# Comparing maximum atomic spin moment and maximum gap near the Fermi level in point defects in crystals that contain nitrogen

Let me start with what is in the table: 8 point defects in crystals that contain nitrogen and their maximum atomic spin moment and maximum gap near the Fermi level, each value from a VASP 6.6.1 calculation with TASK. These calculations start from structures relaxed earlier with another method, namely r2SCAN.

| crystal | crystal structure | defect | max. spin moment of an atom (μB) | max. gap near the Fermi level (eV) |
|---|---|---|---|---|
| SiGe4SnN8 | I-4 | Al-doped, cell of 28 atoms | 0.12 | 2.87 |
| Mg3BN3 | P4/mmm | Ge-doped, cell of 56 atoms | 0.13 | 1.08 |
| CuBC4N4 | P-43m | Ga-doped, cell of 40 atoms | 0.17 | 2.57 |
| MgSiN2 | Pna2_1 | B-doped, cell of 32 atoms | 0.27 | 5.53 |
| AlN | zinc blende | Li-doped, cell of 54 atoms | 0.29 | 3.92 |
| MgCN2 | P6_3/mmc | Au-doped, cell of 72 atoms | 0.44 | 2.56 |
| GaN | zinc blende | Ru-doped, cell of 32 atoms | 0.66 | 1.38 |
| SiGe5N8 | Pm | Ge vacancy (site 3 of 5), cell of 27 atoms | 0.70 | 1.91 |

Of all the crystals here, the Ge vacancy in SiGe5N8 gives the largest maximum atomic spin moment, 0.70 μB, and Al-doped SiGe4SnN8 the smallest maximum atomic spin moment, 0.12 μB. Sorting these crystals by maximum atomic spin moment tells us nothing clear about their maximum gap near the Fermi level.